This table lists the lattice parameter a and density of 8 crystals of space group P-3m1 that contain tellurium, calculated with optB88-vdW in SIESTA 5.4.2. The mean atomic mass is taken from the formula rather than from the calculations.

\begin{tabular}{lrrr}
\hline
crystal & mean atomic mass (u) & a (Å) & density (g/cm³) \\
\hline
Sc4GeTe7 & 95 & 4.1571 & 5.3 \\
Sc2Ge2Te5 & 97 & 4.2094 & 5.5 \\
CrTe2 & 102 & 3.8628 & 6.3 \\
Ga2Ge2Te5 & 103 & 4.1988 & 6.0 \\
ZnCdTe2 & 108 & 4.4701 & 5.9 \\
GeSb4Te7 & 121 & 4.3573 & 6.1 \\
Sb2Te3 & 125 & 4.3553 & 5.9 \\
GeBi4Te7 & 150 & 4.4417 & 7.3 \\
\hline
\end{tabular}

Among these, ZnCdTe2 has the largest lattice parameter a (4.4701 Å) and CrTe2 has the smallest lattice parameter a (3.8628 Å). On the whole, a larger lattice parameter a goes along with a higher mean atomic mass in this table. ZnCdTe2 doesn't follow this tendency: its lattice parameter a is larger than that of Sb2Te3 (4.4701 Å against 4.3553 Å), yet its mean atomic mass is lower (108 u against 125 u).